# A comparison of effective electron mass and band gap in crystals of three elements

Using GPAW 26.7.0 with PBEsol+D3(BJ), the effective electron mass and band gap were calculated for 6 crystals of three elements, and the results are collected in the table below. The crystal structures used here had been relaxed beforehand with a different method, r2SCAN.

```
crystal         electron mass (mₑ)  band gap (eV)
AlGa5N6 (R3)                   0.2          2.328
ZnSiCl6 (P3)                   1.2          1.837
ZnSiCl6 (P-3)                  1.3          1.841
KClF4 (I4/mcm)                 1.6          3.477
AlInAs2 (Cm)                   0.1          0.551
Zn5HgS6 (Pm)                   0.1          1.232
```

The largest band gap is found for KClF4 and the smallest for AlInAs2, with values of 3.477 eV and 0.551 eV. When the crystals are compared, those with a larger band gap usually also show a larger effective electron mass, though there may be exceptions. An exception is AlGa5N6: its band gap is larger than that of ZnSiCl6 (P3) (2.328 eV against 1.837 eV), yet its effective electron mass is smaller (0.2 mₑ against 1.2 mₑ). For the crystals that contain chlorine, 3 in total, the mean band gap is 2.385 eV. For the rest it is 1.370 eV.